**Properties of crystals that contain oxygen: effective electron mass and band gap**

The table below lists the effective electron mass and band gap of 12 crystals that contain oxygen, calculated with LDA in GPAW.

\begin{tabular}{lrrr}
\hline
crystal & structure & electron mass (mₑ) & band gap (eV) \\
\hline
ZrTiMn2O6 & R3 & 2.14 & 0.95 \\
Hf2TiSiO8 & I-4m2 & 1.62 & 3.83 \\
BaSrTe2O6 & Pm & 1.46 & 1.91 \\
Sr2MgWO6 & I4/m & 1.11 & 3.03 \\
Ba4Hf2TiPbO12 & I4/mmm & 0.61 & 2.20 \\
TaNbCu2O6 & R32 & 0.56 & 0.53 \\
Ta2Zn4O9 & P-3c1 & 0.51 & 2.91 \\
LuAlO3 & R-3 & 0.47 & 4.80 \\
MoO3 & Pna2\_1 & 0.46 & 1.50 \\
BaO & rock salt & 0.46 & 1.71 \\
GeO2 & P2\_13 & 0.45 & 3.38 \\
TiSnPb2O6 & Fm-3m & 0.27 & 2.61 \\
\hline
\end{tabular}

Within this set, the effective electron mass does not follow the band gap in any recognizable way. At 2.14 mₑ, ZrTiMn2O6 has the largest effective electron mass in the table, and TiSnPb2O6, at 0.27 mₑ, has the smallest.